This record gives calculated band gaps for 13 crystals of four elements. The calculations were run in GPAW 26.7.0 with PBE. The geometries used were taken from prior relaxations with PBEsol. The mean atomic mass column was taken from the formula, not from the calculations. Measured band gaps were usually larger than those obtained with PBE.

\begin{tabular}{lrr}
\hline
crystal & mean atomic mass (u) & band gap (eV) \\
\hline
Ta3CrMo2N6 (P3m1) & 72.57 & 0.00 \\
Ni3PtTe3Se (P3m1) & 104.12 & 0.00 \\
Nb2V2CN3 (Cmmm) & 42.72 & 0.00 \\
Al3Ga3Bi2N4 (Cm) & 63.68 & 0.00 \\
InCuC2O6 (R-3) & 29.84 & 0.24 \\
ZnGa2GeO6 (I4/m) & 37.34 & 0.39 \\
Al3GaSbAs3 (Ima2) & 62.15 & 0.56 \\
Al2In4As3P3 (Pmm2) & 69.24 & 0.71 \\
Mg2ZrPbO6 (Fm-3m) & 44.30 & 0.74 \\
Mg3Zn2CdTe6 (P3m1) & 90.14 & 1.19 \\
Ti2TlSbO6 (Amm2) & 51.79 & 1.71 \\
ZrSnPb2O6 (I4mm) & 72.03 & 2.36 \\
TiSi2SnO8 (P3m1) & 29.23 & 3.52 \\
\hline
\end{tabular}

The data showed no consistent trend between the band gap and the mean atomic mass.